# Crystals of the CsCl type and their calculated lattice parameter a, elastic constant C11 and elastic constant C12

The table below lists the lattice parameter a, elastic constant C11 and elastic constant C12 of 7 crystals of the CsCl type, calculated with CHGNet 0.3.0 in the chgnet package. The mean atomic mass follows from the formula alone and was not calculated.

```
crystal,mean atomic mass (u),a (Å),C11 (GPa),C12 (GPa)
RuSi,64.58,2.94,253.49,235.1
AlIr,109.60,3.02,282.22,194.9
RuGe,86.85,3.05,284.65,238.2
AlPt,111.03,3.09,168.15,187.4
HfPt,186.79,3.33,187.75,191.7
LiPb,107.07,3.56,33.10,31.0
YMg,56.61,3.80,51.53,45.1
```

- There is a general tendency for the elastic constant C12 to be lower in crystals whose lattice parameter a is larger, with some departures.
- This does not hold for RuGe and RuSi. Although the lattice parameter a of RuGe is larger (3.05 Å compared with 2.94 Å), its elastic constant C12 is higher (238.2 GPa compared with 235.1 GPa).
- The largest lattice parameter a in the table belongs to YMg (3.80 Å), and the smallest to RuSi (2.94 Å).